Calculated with LDA in CP2K 2026.2: lattice parameter a, band gap and density of 7 crystals with the half-Heusler structure. The formula alone gives the mean atomic mass. It is not an output of the calculations. Band gaps from LDA are usually smaller than measured ones.

```
crystal	a (Å)	band gap (eV)	mean atomic mass (u)	density (g/cm³)
ZrCoBi	6.10	1.0	119.71	10.52
ZrCoSb	5.98	1.1	90.64	8.43
RbKTe	8.15	2.0	84.06	3.10
ZnNiSb	5.81	0.0	81.94	8.32
ZrCoAs	5.72	1.2	75.03	7.97
ZrCoP	5.60	1.3	60.38	6.86
NaAgO	5.50	0.0	48.95	5.85
```

Crystals with a larger lattice parameter a mostly have a higher mean atomic mass as well. Against the trend, RbKTe has a larger lattice parameter a than ZrCoBi, 8.15 Å against 6.10 Å, and a mean atomic mass that is lower, 84.06 u against 119.71 u. Down the group the lattice parameter a climbs without a break: ZrCoP 5.60 Å, ZrCoAs 5.72 Å, ZrCoSb 5.98 Å, ZrCoBi 6.10 Å.